Computed mean nearest-neighbour distance and density of crystals that contain nickel

For 10 crystals that contain nickel, the table gives the mean nearest-neighbour distance and density calculated with r2SCAN in the unnamed plane-wave code. No calculation is involved in the mean atomic mass, which is taken from the formula.

| crystal | mean nearest-neighbour distance (Å) | mean atomic mass (u) | density (g/cm³) |
|---|---|---|---|
| Na2AlNiF7 (Imma) | 1.93 | 24.06 | 3.4 |
| CoNi3Si8 (Pmmm) | 2.30 | 38.31 | 5.0 |
| NiAuF6 (R-3) | 1.94 | 46.21 | 6.2 |
| AlNi3 (Fm-3m) | 2.43 | 50.77 | 7.7 |
| VNi2 (Immm) | 2.49 | 56.11 | 8.4 |
| MnFe3CoNi3 (Pmm2) | 2.41 | 57.19 | 8.2 |
| Zr2Ni2PtRuSi4 (C222) | 2.44 | 70.83 | 8.0 |
| LaNiSi (I4_1md) | 2.60 | 75.23 | 6.1 |
| Ni3Cu3Sn2 (Pm) | 2.55 | 75.52 | 9.5 |
| In2Ni (P4/mmm) | 2.67 | 96.11 | 8.2 |

With 2.67 Å, In2Ni has the largest mean nearest-neighbour distance listed, while Na2AlNiF7 has the smallest at 1.93 Å. In most cases, the crystals whose mean atomic mass is higher also have a larger mean nearest-neighbour distance. NiAuF6 and CoNi3Si8 go against this tendency. The mean atomic mass of NiAuF6 is higher (46.21 u against 38.31 u), but its mean nearest-neighbour distance is smaller (1.94 Å against 2.30 Å).